The table lists elastic constant C44 and bulk modulus for 14 crystals of space group P4mm, all calculated with SevenNet-l3i5 in SevenNet.

| crystal | C44 (GPa) | bulk modulus (GPa) |
|---|---|---|
| HfTi2Pb3O9 | 21 | 56.7 |
| Mn2Cu2PbAs | 17 | 71.2 |
| Cu8Sb3As | 18 | 89.5 |
| VFeCu2Sb2 | 22 | 108.7 |
| BaTaNO2 | 95 | 124.5 |
| Sc2TaNbFe2Ru2 | 42 | 142.1 |
| NiCu2Ir | 85 | 148.4 |
| ScNbFeRu | 38 | 149.4 |
| Al3NiPtRh | 64 | 183.3 |
| Zn2Fe3Co3C2 | 32 | 190.5 |
| TaNb2Ru2W | 48 | 200.4 |
| ZrTiNb2N4 | 77 | 233.6 |
| MnFeNi3Pt3 | 74 | 267.5 |
| Ti3NbCN3 | 126 | 294.0 |

The highest elastic constant C44 was found for Ti3NbCN3, at 126 GPa. The lowest elastic constant C44 was that of Mn2Cu2PbAs, at 17 GPa. A tendency showed between elastic constant C44 and bulk modulus: the two mostly rose together. The comparison of BaTaNO2 with Zn2Fe3Co3C2 ran the other way. With 95 GPa against 32 GPa, BaTaNO2 had the higher elastic constant C44, yet its bulk modulus of 124.5 GPa was lower than the 190.5 GPa of Zn2Fe3Co3C2. It remains open from these calculations whether all the crystals can be made. Several are only hypothetical.